The density of states near the Fermi level and mean nearest-neighbour distance of 11 sheets that contain selenium were computed with VASP, using PBE+D3(BJ), and are shown in the following table.

| crystal | form | DOS within 0.2 eV of the Fermi level (states/eV per atom) | mean nearest-neighbour distance (Å) |
|---|---|---|---|
| HfSnTeSe3 | single layer | 0.19 | 2.719 |
| TaMoSe4 | 3 layers | 0.58 | 2.554 |
| TiTeSe | parallel, Se over Se | 0.43 | 2.610 |
| NbSeS | parallel, Se over S | 0.90 | 2.510 |
| HfTeSe | parallel, Te over Hf | 0.22 | 2.736 |
| GaIn2Se4 | single layer | 0.44 | 2.580 |
| Mo2Te3Se | 2 layers | 0.33 | 2.657 |
| PtTeSe | single layer | 0.31 | 2.596 |
| TiSe2 | parallel, Se over Ti | 0.29 | 2.545 |
| TaMo3Te7Se | single layer | 0.32 | 2.722 |
| ZrSnSe4 | 4 layers | 0.26 | 2.701 |

There is a tendency for the density of states near the Fermi level to be lower when the mean nearest-neighbour distance is larger. Compare TiTeSe with TiSe2. The mean nearest-neighbour distance of TiTeSe is larger (2.610 Å against 2.545 Å), while its density of states near the Fermi level is higher (0.43 states/eV per atom against 0.29 states/eV per atom), contrary to the tendency. Although TaMoSe4 and TiSe2 agree closely in mean nearest-neighbour distance (2.554 Å, 2.545 Å), they differ clearly in density of states near the Fermi level (0.58 states/eV per atom, 0.29 states/eV per atom).